Values of effective hole mass, effective electron mass and minimum direct gap for crystals that contain gallium

Calculations with LDA, performed in CP2K 2026.2, provide the effective hole mass, effective electron mass and minimum direct gap of the 11 crystals that contain gallium shown below. The geometries come from an earlier relaxation with r2SCAN. The mean atomic mass is not a calculated result but follows directly from the chemical formula. It remains open, from calculations like these, whether each crystal can be made. Some of them exist only on paper.

```
crystal      structure  hole mass (mₑ)  electron mass (mₑ)  mean atomic mass (u)  minimum direct gap (eV)
Zn3GaInO6          R3m             0.5               0.114                  43.3                    0.361
YGaIn2N4            Pm             2.0               0.114                  55.5                    0.717
Sc3Al3Ga2P8       Cmm2             1.5               0.323                  37.7                    0.721
Al2Ga2As3P       P-4m2             0.2               0.095                  56.1                    1.069
Al4GaInAs6        C222             0.2               0.073                  61.8                    1.070
Al2Ga2InP5        Imm2             0.3               0.290                  46.3                    1.332
Al2Ga2InN5        Imm2             0.5               0.201                  37.8                    1.543
Al7GaP8             Pm             0.4               0.324                  31.6                    1.762
Al5GaN6          P-6m2             0.5               0.369                  24.1                    2.630
Ga2O3             R-3c             1.3               0.225                  37.5                    2.870
GaBN2             P3m1             0.7               0.561                  27.1                    3.035
```

Crystals with a higher mean atomic mass generally have a smaller effective electron mass. Against this tendency, the effective electron mass of Al2Ga2InP5 is larger than that of Al2Ga2InN5, 0.290 mₑ as opposed to 0.201 mₑ, even though Al2Ga2InP5 has the higher mean atomic mass of the two (46.3 u as opposed to 37.8 u).

Of the crystals listed, GaBN2 has the largest effective electron mass, at 0.561 mₑ, and Al4GaInAs6 has the smallest, at 0.073 mₑ. Separating the 5 crystals that contain indium from the rest gives mean effective electron mass values of 0.158 mₑ and 0.316 mₑ respectively.